The table lists the minimum direct gaps of 18 crystals that contain hafnium, calculated with HSE06 in VASP. The crystal structures come from a prior relaxation with PBEsol. The formula alone fixes the mean atomic mass, so this column is not a calculated result.

```json
[
  {"crystal": "HfZnSi2O7", "structure": "C2", "mean atomic mass (u)": 37.5, "minimum direct gap (eV)": 6.064},
  {"crystal": "HfO2", "structure": "P2_1/c", "mean atomic mass (u)": 70.2, "minimum direct gap (eV)": 5.733},
  {"crystal": "Ca3ZrHf2O9", "structure": "P4/mmm", "mean atomic mass (u)": 47.5, "minimum direct gap (eV)": 5.520},
  {"crystal": "Zr3HfO8", "structure": "Cmmm", "mean atomic mass (u)": 48.3, "minimum direct gap (eV)": 5.361},
  {"crystal": "ZrHfGeSnO8", "structure": "I-4", "mean atomic mass (u)": 49.1, "minimum direct gap (eV)": 5.318},
  {"crystal": "HfTiO4", "structure": "Pmn2_1", "mean atomic mass (u)": 48.4, "minimum direct gap (eV)": 5.130},
  {"crystal": "HfTi2SnO8", "structure": "P2", "mean atomic mass (u)": 43.4, "minimum direct gap (eV)": 4.837},
  {"crystal": "Hf2N2O", "structure": "Cmc2_1", "mean atomic mass (u)": 80.2, "minimum direct gap (eV)": 4.578},
  {"crystal": "Hf3SiO8", "structure": "Cmmm", "mean atomic mass (u)": 57.6, "minimum direct gap (eV)": 4.449},
  {"crystal": "HfTiSi2O8", "structure": "I-4m2", "mean atomic mass (u)": 34.2, "minimum direct gap (eV)": 4.380},
  {"crystal": "HfTi2Pb3O9", "structure": "Cmm2", "mean atomic mass (u)": 69.3, "minimum direct gap (eV)": 4.106},
  {"crystal": "BaSrHfPbO6", "structure": "F-43m", "mean atomic mass (u)": 70.7, "minimum direct gap (eV)": 4.076},
  {"crystal": "HfTiPb2O6", "structure": "Fm-3m", "mean atomic mass (u)": 73.7, "minimum direct gap (eV)": 3.965},
  {"crystal": "HfTiSn2O8", "structure": "P-1", "mean atomic mass (u)": 49.3, "minimum direct gap (eV)": 3.757},
  {"crystal": "HfTiSn2O6", "structure": "P4/mmm", "mean atomic mass (u)": 56.0, "minimum direct gap (eV)": 2.146},
  {"crystal": "Hf3N4", "structure": "Fd-3m", "mean atomic mass (u)": 84.5, "minimum direct gap (eV)": 2.083},
  {"crystal": "HfNiGe", "structure": "half-Heusler", "mean atomic mass (u)": 103.3, "minimum direct gap (eV)": 1.678},
  {"crystal": "ZrHf2TiSe8", "structure": "P-42m", "mean atomic mass (u)": 94.0, "minimum direct gap (eV)": 1.024}
]
```

The minimum direct gap ranges from 1.024 eV for ZrHf2TiSe8 to 6.064 eV for HfZnSi2O7. Where the mean atomic mass is higher, the minimum direct gap is mostly smaller. Counter to this tendency, the minimum direct gap of HfO2 (5.733 eV) is larger than that of HfTiSi2O8 (4.380 eV), even though the mean atomic mass of HfO2 is higher (70.2 u vs 34.2 u). For the 15 crystals that contain oxygen, the mean minimum direct gap comes to 4.628 eV. The remaining crystals average 1.595 eV.

Calculations of this kind do not show whether all of these crystals can be made, and some of them exist only on paper.